Calculated density, volume per atom and formation energy of crystals that contain silicon

For 14 crystals that contain silicon, the density, volume per atom and formation energy were calculated with PET-OMat-S in UPET. The values are given below.

```
crystal	density (g/cm³)	volume per atom (Å³)	formation energy (eV/atom)
Ta3Si3C5 (Cm)	9.587	10.8	0.15
Ni3Si2 (P-6m2)	6.405	12.0	-0.44
Co3NiSi2Ge2 (Pm)	7.186	12.6	-0.37
Co3Mo3SiGe2 (P-6)	8.886	13.2	-0.21
NiPtSi2 (P4mm)	9.675	13.3	-0.48
WMoSi3Ge (P4mm)	8.603	14.0	-0.29
TiTaSi4 (Pmma)	6.415	14.7	-0.42
Ti3WSi4 (Pmm2)	6.132	14.9	-0.39
Ti3TaSi4 (Pmmm)	6.032	15.0	-0.46
Pt4SiGe (I4_1/amd)	14.861	16.4	-0.55
ZnSiP2 (R3m)	3.296	19.6	-0.21
HfTiSi2S8 (I-4m2)	3.639	20.5	-0.87
CaMgSi2P4 (I-4)	2.365	21.5	-0.51
BaIn2Si2 (P4mm)	4.309	32.6	-0.02
```

A higher density tends to go with a smaller volume per atom, though not in every case. An exception is Pt4SiGe: its density is higher than that of Ni3Si2 (14.861 g/cm³ against 6.405 g/cm³), yet its volume per atom is larger (16.4 Å³ against 12.0 Å³). Although the volume per atom of Pt4SiGe is larger than that of Ni3Si2, its density is higher. The mean atomic mass is 146.8 u for Pt4SiGe and 46.4 u for Ni3Si2, and since density is mean atomic mass over volume per atom, the heavier atoms explain the result. The density ranges from 2.365 g/cm³ for CaMgSi2P4 to 14.861 g/cm³ for Pt4SiGe. Mean density: 9.884 g/cm³ for the 4 crystals that contain germanium, 5.785 g/cm³ for all others.